## Computed density and volume per atom of some crystals that contain palladium

Using UPET, the density and volume per atom of 10 crystals that contain palladium were calculated with PET-OMat-S. The results are set out in the table below. The column for mean atomic mass is included for comparison. It is fixed by the formula rather than obtained from the calculations.

| crystal | mean atomic mass (u) | density (g/cm³) | volume per atom (Å³) |
|---|---|---|---|
| PdIr3Si3Ge (Pm) | 105.00 | 11.57 | 15.1 |
| FeCoNiPd (P31m) | 69.97 | 9.52 | 12.2 |
| AlFeNi3Pd3 (P-4m2) | 72.27 | 9.24 | 13.0 |
| NaLaPd10 (P6/mmm) | 102.18 | 9.17 | 18.5 |
| PdPbO2 (Imma) | 86.40 | 9.10 | 15.8 |
| Co3PdB2 (Fmm2) | 50.81 | 8.84 | 9.5 |
| Pd2PbO3 (Cmmm) | 78.01 | 8.56 | 15.1 |
| AgPdSn8 (C222) | 116.40 | 7.49 | 25.8 |
| BaY2PdO5 (Immm) | 55.73 | 6.19 | 14.9 |
| PdF3 (R-3c) | 40.85 | 4.91 | 13.8 |

No crystal in the table exceeds AgPdSn8 in volume per atom, which reaches 25.8 Å³ there, and none falls below Co3PdB2, at 9.5 Å³. On the whole, the mean atomic mass is higher where the volume per atom is larger, though the tendency is not without exceptions. Compare BaY2PdO5 with AlFeNi3Pd3. The volume per atom of BaY2PdO5 is 14.9 Å³, that of AlFeNi3Pd3 13.0 Å³, and yet the mean atomic mass of BaY2PdO5 (55.73 u) is lower than that of AlFeNi3Pd3 (72.27 u). Although PdIr3Si3Ge and BaY2PdO5 are almost alike in volume per atom (15.1 Å³ against 14.9 Å³), they are clearly apart in mean atomic mass, with 105.00 u and 55.73 u.